For 8 crystals of two elements, the density of states near the Fermi level, formation energy, net spin moment per atom and degree of spin polarisation near the Fermi level were calculated with LDA using VASP, and the results are collected below.

| crystal | structure | DOS within 0.2 eV of the Fermi level (states/eV per atom) | formation energy (eV/atom) | net moment per atom (μB) | degree of spin polarisation (%) |
|---|---|---|---|---|---|
| DyY | CsCl type | 6.2 | 0.111 | 2.4 | 62 |
| DyY | R-3m | 5.7 | 0.005 | 2.3 | 76 |
| Fe7Ni | C2/m | 1.2 | 0.029 | 1.8 | 9 |
| Fe3Ag | Cu3Au type | 1.2 | 0.385 | 1.7 | 2 |
| ZnFe3 | Cu3Au type | 1.0 | 0.041 | 1.4 | 26 |
| ErAs | rock salt | 5.8 | -1.345 | 1.3 | 93 |
| CoPd | P-3m1 | 0.8 | 0.075 | 1.0 | 48 |
| VO2 | P4_2/mnm | 0.8 | -2.767 | 0.2 | 20 |

A higher density of states near the Fermi level mostly goes with a larger net spin moment per atom, though not in every case. ErAs runs against this trend: its density of states near the Fermi level is higher than that of Fe7Ni (5.8 states/eV per atom against 1.2 states/eV per atom), yet its net spin moment per atom is smaller (1.3 μB against 1.8 μB). DyY (R-3m) and ErAs nearly match in density of states near the Fermi level (5.7 states/eV per atom, 5.8 states/eV per atom) but not in net spin moment per atom (2.3 μB, 1.3 μB).